### Crystals of two elements: net spin moment per atom and density of states near the Fermi level

This table collects 12 crystals of two elements together with their net spin moment per atom and density of states near the Fermi level. The values come from calculations with PBE, run in CP2K.

| crystal | structure | net moment per atom (μB) | DOS within 0.2 eV of the Fermi level (states/eV per atom) |
|---|---|---|---|
| Co2Si | antifluorite | 0.25 | 1.4 |
| NiAu | P4/mmm | 0.22 | 1.3 |
| FePt | CsCl type | 1.75 | 1.3 |
| NiCu | R-3m | 0.26 | 1.1 |
| CoPt | P4/mmm | 1.18 | 1.1 |
| Fe4N | P-43m | 1.83 | 1.0 |
| Co2Pd | CdI2 type | 1.29 | 0.9 |
| MnNi3 | Cu3Au type | 1.26 | 0.8 |
| FePt | R-3m | 1.60 | 0.8 |
| Co2Ag | CdI2 type | 1.15 | 0.6 |
| CrSb2 | I4/mcm | 0.74 | 0.6 |
| MnGe | P2_13 | 1.04 | 0.4 |

The net spin moment per atom runs from 0.22 μB for NiAu up to 1.83 μB for Fe4N. In this table, the net spin moment per atom and the density of states near the Fermi level are not related in any clear way. The crystals that contain iron, 3 in all, have a mean net spin moment per atom of 1.73 μB, while the other crystals have a mean of 0.82 μB.